The table below gives the ionisation energy, minimum direct gap and electron affinity of 11 films that contain sulfur, calculated with HSE06 in VASP 6.6.1. Note on method: the structures were relaxed with PBE ahead of, and independently of, the calculations reported here.

| crystal | crystal structure | film | ionisation energy (eV) | minimum direct gap (eV) | electron affinity (eV) |
|---|---|---|---|---|---|
| Li2S(110) | antifluorite | 10.1 Å | 6.2 | 4.440 | 1.72 |
| Li4SeS(11-20) | R-3m | 10.4 Å | 5.9 | 4.056 | 1.88 |
| Pb5TeS4(010) | C2/m | 4.3 Å | 5.2 | 2.252 | 2.98 |
| Mg5Te2S3(100) | I-4m2 | 8.6 Å | 6.0 | 2.969 | 3.02 |
| SnPbSeS(11-20) | R3m | 4.3 Å | 5.1 | 2.118 | 3.16 |
| MgCdS2(11-20) | P3m1 | 4.1 Å | 7.1 | 3.928 | 3.22 |
| Pb6SeS5(100) | C2/m | 12.8 Å | 4.9 | 1.700 | 3.24 |
| Sn2SeS(11-20) | R-3m | 4.2 Å | 5.3 | 2.088 | 3.41 |
| ZnHgSeS(11-20) | P3m1 | 4.1 Å | 6.6 | 2.987 | 3.63 |
| InCuSeS(11-20) | R3m | 8.0 Å | 5.4 | 1.221 | 4.22 |
| SnS2(110) | Pa-3 | 6.8 Å | 5.9 | 1.176 | 5.15 |

The electron affinity and the minimum direct gap broadly move in opposite directions: entries whose electron affinity is larger mostly have a minimum direct gap that is smaller. One departure from the trend involves MgCdS2(11-20) and Pb5TeS4(010). The electron affinity is 3.22 eV for MgCdS2(11-20) and 2.98 eV for Pb5TeS4(010), whereas the minimum direct gap is 3.928 eV and 2.252 eV respectively, so the minimum direct gap of MgCdS2(11-20) is larger despite its larger electron affinity. Although the electron affinity of SnPbSeS(11-20) (3.16 eV) is close to that of MgCdS2(11-20) (3.22 eV), their minimum direct gaps differ markedly: 2.118 eV against 3.928 eV.